Band gap and volume per atom of crystals of three elements

The table lists band gap and volume per atom for 10 crystals of three elements, calculated with r2SCAN+D4 in VASP 6.6.1. Mean atomic mass is taken from the formula alone.

```json
[
  {"crystal": "CaCO3 (R-3c)", "band gap (eV)": 5.75, "mean atomic mass (u)": 20.02, "volume per atom (Å³)": 12.237},
  {"crystal": "Al7GaN8 (Pmm2)", "band gap (eV)": 3.79, "mean atomic mass (u)": 23.17, "volume per atom (Å³)": 10.450},
  {"crystal": "MgZnO2 (R-3m)", "band gap (eV)": 3.42, "mean atomic mass (u)": 30.42, "volume per atom (Å³)": 9.427},
  {"crystal": "MgCdO2 (P3m1)", "band gap (eV)": 1.26, "mean atomic mass (u)": 42.18, "volume per atom (Å³)": 13.940},
  {"crystal": "AlInP2 (P3m1)", "band gap (eV)": 1.78, "mean atomic mass (u)": 50.94, "volume per atom (Å³)": 22.755},
  {"crystal": "LiBiO2 (P4mm)", "band gap (eV)": 1.82, "mean atomic mass (u)": 61.98, "volume per atom (Å³)": 13.950},
  {"crystal": "BaClF (P4/nmm)", "band gap (eV)": 5.94, "mean atomic mass (u)": 63.93, "volume per atom (Å³)": 23.125},
  {"crystal": "Cd2SeS (P3m1)", "band gap (eV)": 1.23, "mean atomic mass (u)": 83.96, "volume per atom (Å³)": 26.847},
  {"crystal": "Cs2IBr (P4/mmm)", "band gap (eV)": 4.49, "mean atomic mass (u)": 118.16, "volume per atom (Å³)": 43.998},
  {"crystal": "CdHg4Se5 (I-4m2)", "band gap (eV)": 0.00, "mean atomic mass (u)": 130.96, "volume per atom (Å³)": 29.194}
]
```

On the whole, volume per atom follows mean atomic mass: the higher the mean atomic mass, the larger the volume per atom, with exceptions. One exception: the mean atomic mass of MgZnO2 is higher than that of CaCO3, 30.42 u against 20.02 u, yet its volume per atom, 9.427 Å³, is smaller than 12.237 Å³. The largest volume per atom belongs to Cs2IBr (43.998 Å³), the smallest volume per atom to MgZnO2 (9.427 Å³). Volume per atom averages 12.389 Å³ over the 4 crystals that contain oxygen and 26.061 Å³ over the remaining ones.